We report here the elastic constant C11 and density of 13 crystals of space group P3m1, each calculated with PBEsol in VASP 6.6.1.

```
crystal      C11 (GPa)  density (g/cm³)
TaWN            448.62           16.565
ZnBeS2          141.90            3.446
Zn4TeSeS2       106.58            4.995
NaSbTe2          35.25            4.356
Si5SnC6         428.69            4.084
HfNbSi          191.48            8.975
ZnCdHgTe3        67.75            6.545
Al2BAs3         142.13            4.042
ScAl5N6         337.61            3.296
In3AsP2         110.02            5.064
Zn6TeS5         117.71            4.575
Zn2Cd4Se3S3      82.75            5.152
Ca2BiCl          42.38            3.941
```

Among the crystals listed, the highest elastic constant C11 is found for TaWN, at 448.62 GPa, while NaSbTe2 has the lowest, at 35.25 GPa. Within this set, the density shows no evident dependence on the elastic constant C11. Averaged over the 4 crystals that contain tellurium, the elastic constant C11 is 81.82 GPa. The remaining ones average 213.95 GPa.